Take 8 crystals of three elements. Their mean nearest-neighbour distance, minimum optical phonon frequency and density, as listed below, were obtained from PW91 calculations in Quantum ESPRESSO.

| crystal | structure | mean nearest-neighbour distance (Å) | min. optical phonon at Γ (cm⁻¹) | density (g/cm³) |
|---|---|---|---|---|
| ScAlN2 | R-3m | 2.13 | 203.98 | 4.16 |
| ZrHfN2 | P4/mmm | 2.28 | 171.44 | 10.37 |
| BaSnO3 | cubic perovskite | 2.26 | 118.28 | 6.93 |
| YPtBi | half-Heusler | 2.92 | 108.27 | 10.65 |
| SrSnO3 | cubic perovskite | 2.22 | 46.84 | 6.11 |
| AgAu2N | P4/mmm | 2.15 | -32.07 | 10.64 |
| CaSnO3 | cubic perovskite | 2.20 | -144.01 | 5.13 |
| GeSnO3 | cubic perovskite | 2.19 | -233.73 | 5.98 |

Put the mean nearest-neighbour distance next to the minimum optical phonon frequency. No clear pattern shows up in this set. Group the crystals. The 4 that contain oxygen have a mean minimum optical phonon frequency of -53.15 cm⁻¹. The remaining ones have a mean of 112.91 cm⁻¹. In the table, ScAlN2 has the highest minimum optical phonon frequency. That value is 203.98 cm⁻¹. At the other end sits GeSnO3, with -233.73 cm⁻¹. The table lists the phonon frequencies. Any negative value in it is really an imaginary frequency. Where one shows up, the structure is not stable in this form.